### Computed surface energy and mean nearest-neighbour distance for films with (001) faces that contain iron

The table lists the surface energy and mean nearest-neighbour distance of 13 films with (001) faces that contain iron, as calculated with PET-OMat-S in UPET.

| crystal | crystal structure | film | surface energy (J/m²) | mean nearest-neighbour distance (Å) |
|---|---|---|---|---|
| FeMo2(001) | Fmmm | 6.4 Å | 3.0 | 2.566 |
| FeCo4(001) | C2/m | 10.5 Å | 2.6 | 2.415 |
| Fe2Co3(001) | I4/mmm | 14.2 Å | 2.6 | 2.414 |
| Fe2Ni(001) | I4/mmm | 22.2 Å | 2.5 | 2.476 |
| Fe(001) | fcc | 10.2 Å | 2.5 | 2.445 |
| Fe2Ni3(001) | Immm | 12.6 Å | 2.5 | 2.462 |
| FeMoSi2(001) | P2_1 | 4.7 Å | 2.4 | 2.393 |
| FeNi2(001) | P2/m | 12.1 Å | 2.2 | 2.470 |
| Fe2CoNi(001) | Cmcm | 4.0 Å | 2.0 | 2.372 |
| Fe2N(001) | Pbcn | 7.1 Å | 1.7 | 1.859 |
| FeS2(001) | Pa-3 | 7.9 Å | 1.0 | 2.168 |
| FePtSi2(001) | P2_1 | 4.7 Å | 0.9 | 2.351 |
| FeP4(001) | C2/c | 19.2 Å | 0.8 | 2.195 |

In general, the mean nearest-neighbour distance is larger where the surface energy is higher. Not all crystals follow this pattern. For Fe2Co3(001), the surface energy is 2.6 J/m² and thus higher than the 2.2 J/m² of FeNi2(001), while the mean nearest-neighbour distance of Fe2Co3(001) (2.414 Å) is smaller than that of FeNi2(001) (2.470 Å).

Against the tendency as well, a mean nearest-neighbour distance of 2.415 Å is computed for FeCo4(001), which is smaller than the 2.476 Å of Fe2Ni(001), although the surface energy of FeCo4(001) (2.6 J/m²) is higher than that of Fe2Ni(001) (2.5 J/m²). The mean nearest-neighbour distance is largest for FeMo2(001) and smallest for Fe2N(001), with values of 2.566 Å and 1.859 Å respectively.